## Films with (111) faces that contain palladium: work function and density of states near the Fermi level

The values in the table are computed ones: the work function and density of states near the Fermi level of 13 films with (111) faces that contain palladium, from PBEsol runs in Quantum ESPRESSO.

\begin{tabular}{lrrrr}
\hline
crystal & crystal structure & film & work function (eV) & DOS within 0.2 eV of the Fermi level (states/eV per atom) \\
\hline
TiPd3(111) & Cu3Au type & 6.7 Å & 5.02 & 0.5 \\
Mn2Ni3Pd3(111) & – & 8 Å, Pd at the surface & 5.20 & 1.1 \\
PdPt(111) & – & 9 Å, Pt at the surface & 5.85 & 2.1 \\
FePd3(111) & Cu3Au type & 6.6 Å & 5.13 & 0.9 \\
AgPd(111) & – & 9 Å, Ag at the surface & 4.80 & 0.8 \\
CoPd(111) & – & 8 Å, Pd at the surface & 5.17 & 0.9 \\
MgScPd2(111) & – & 8 Å, Pd at the surface & 3.65 & 0.8 \\
ScPd3(111) & Cu3Au type & 4.6 Å & 4.57 & 0.6 \\
Pd2Ir3(111) & – & 11 Å, Pd at the surface & 5.15 & 1.0 \\
Li2Au3Pd3(111) & – & 9 Å, Pd at the surface & 4.67 & 0.4 \\
Pd(111) & fcc & 20.1 Å & 5.41 & 2.2 \\
AuPd3(111) & Cu3Au type & 4.5 Å & 5.44 & 1.6 \\
LaPd3(111) & Cu3Au type & 4.8 Å & 3.38 & 0.3 \\
\hline
\end{tabular}

Pd(111) has the highest density of states near the Fermi level in the table, at 2.2 states/eV per atom, and LaPd3(111) has the lowest density of states near the Fermi level, at 0.3 states/eV per atom. Crystals with a higher density of states near the Fermi level tend to have a larger work function as well, though this is not a strict rule. Compare MgScPd2(111) with TiPd3(111). Although MgScPd2(111) has a higher density of states near the Fermi level (0.8 states/eV per atom versus 0.5 states/eV per atom), its work function is smaller (3.65 eV versus 5.02 eV).